Crystals that contain phosphorus, with volume per atom and minimum direct gap

Here are 18 crystals that contain phosphorus. The volume per atom and minimum direct gap in each row come from r2SCAN calculations run in the unnamed plane-wave code.

```
crystal           volume per atom (Å³)  minimum direct gap (eV)
LuPO4 (I4_1/amd)                  11.5                      6.9
TaSbP4O10 (Pc)                    14.6                      2.1
CsPH2O4 (P2_1)                    14.7                      6.1
OsP2 (Pnnm)                       14.8                      1.2
RuP3 (P-1)                        15.3                      1.3
GaB2SbP2 (P3m1)                   16.6                      0.6
Ga4P3N (P-4m2)                    17.7                      0.9
AlGa3P4 (P3m1)                    20.3                      1.9
Al5InP6 (Cm)                      21.3                      1.9
Al2Ga3SbP4 (R3m)                  21.9                      0.4
Al5As4P (Cm)                      22.4                      2.3
CdP2 (Pna2_1)                     23.4                      1.9
Al3GaSb2AsP (Pm)                  25.2                      1.1
Zn2Ge2Sb3P (C2)                   26.1                      0.4
Ga6Sb5P (Pmm2)                    27.2                      0.3
In5As4P (Imm2)                    27.9                      0.2
In3SbP2 (I-4m2)                   28.7                      0.3
AlIn3Sb3P (R3m)                   31.1                      0.5
```

The volume per atom ranges from 11.5 Å³ for LuPO4 up to 31.1 Å³ for AlIn3Sb3P. Crystals with a larger minimum direct gap mostly have a smaller volume per atom. Compare Al5As4P and OsP2. The minimum direct gap of Al5As4P is larger, 2.3 eV against 1.2 eV, but its volume per atom is larger: 22.4 Å³ against 14.8 Å³.